**Computed density of states near the Fermi level, volume per atom and Debye temperature for crystals that contain germanium**

Below are 11 crystals that contain germanium. The density of states near the Fermi level, volume per atom and Debye temperature in the table come from LDA calculations run in VASP.

| crystal | structure | DOS within 0.2 eV of the Fermi level (states/eV per atom) | volume per atom (Å³) | elastic Debye temperature (K) |
|---|---|---|---|---|
| LiAlGe | half-Heusler | 0.03 | 17.3 | 505 |
| MnCo2Ge | Heusler | 0.39 | 11.0 | 504 |
| Cr3Ge2 | P-6m2 | 0.68 | 13.2 | 430 |
| NbGe | rock salt | 0.72 | 17.2 | 360 |
| ZrGe | rock salt | 0.25 | 19.4 | 345 |
| SrGeS3 | cubic perovskite | 0.46 | 21.1 | 344 |
| LaGe3 | Cu3Au type | 0.58 | 20.6 | 311 |
| TiTaGe2 | Amm2 | 0.48 | 15.9 | 294 |
| GeSn | wurtzite | 0.04 | 27.7 | 264 |
| GeSn | rock salt | 0.52 | 22.6 | 210 |
| Cd2Ge | antifluorite | 0.24 | 22.0 | 143 |

Of all entries, LiAlGe has the highest Debye temperature (505 K), while the Debye temperature of Cd2Ge is lowest (143 K). The volume per atom and the Debye temperature tend to move in opposite directions in this table.

Compare ZrGe with TiTaGe2: at 19.4 Å³ against 15.9 Å³, the volume per atom of ZrGe is larger, while its Debye temperature of 345 K is higher than the 294 K of TiTaGe2. Compare LiAlGe and NbGe: almost equal in volume per atom (17.3 Å³ vs. 17.2 Å³), yet the Debye temperature differs clearly (505 K vs. 360 K).